Here we give calculated change in volume per atom, maximum atomic spin moment and density of states near the Fermi level for 12 point defects in crystals that contain iron. All values come from PBEsol runs in GPAW.

```
crystal,crystal structure,defect,change in volume (%),max. spin moment of an atom (μB),DOS within 0.4 eV of the Fermi level (states/eV per atom)
ZrFe2,cubic Laves,25% Ta,-2.1,1.7,1.03
ScFe2,cubic Laves,"Mg-doped, cell of 24 atoms",-0.5,1.6,0.87
Fe2Co3Pt3,P-4m2,25% Cu,0.1,2.9,1.00
FeCoB2,Amm2,"25% Ni, +2% biaxial strain in the (100) plane",0.2,1.0,0.60
TiFe,CsCl type,12.5% Co,0.2,0.3,0.51
VFe2Sn,Heusler,12.5% Sb,0.5,1.2,1.05
Al2FeIr,Heusler,25% Zn,0.5,0.9,0.80
LiFeP,P4/nmm,12.5% Cr,0.6,0.9,0.57
FeCo2,P-3m1,25% Pt,3.9,2.4,1.09
Fe3CoNi2,P3m1,25% Pt,4.3,2.7,0.91
Fe3Co4Ni5,Pmm2,25% Au,5.6,2.9,0.84
FeB4,Pnnm,12.5% P,15.3,0.6,0.38
```

In this set, the density of states near the Fermi level is highest for FeCo2 with 25% Pt (1.09 states/eV per atom) and lowest for FeB4 with 12.5% P (0.38 states/eV per atom). As the maximum atomic spin moment rises, the density of states near the Fermi level mostly rises too, though not in every case. Despite a maximum atomic spin moment of 2.9 μB, larger than the 1.2 μB of VFe2Sn with 12.5% Sb, Fe3Co4Ni5 with 25% Au has a density of states near the Fermi level of 0.84 states/eV per atom, which is lower than the 1.05 states/eV per atom of VFe2Sn with 12.5% Sb.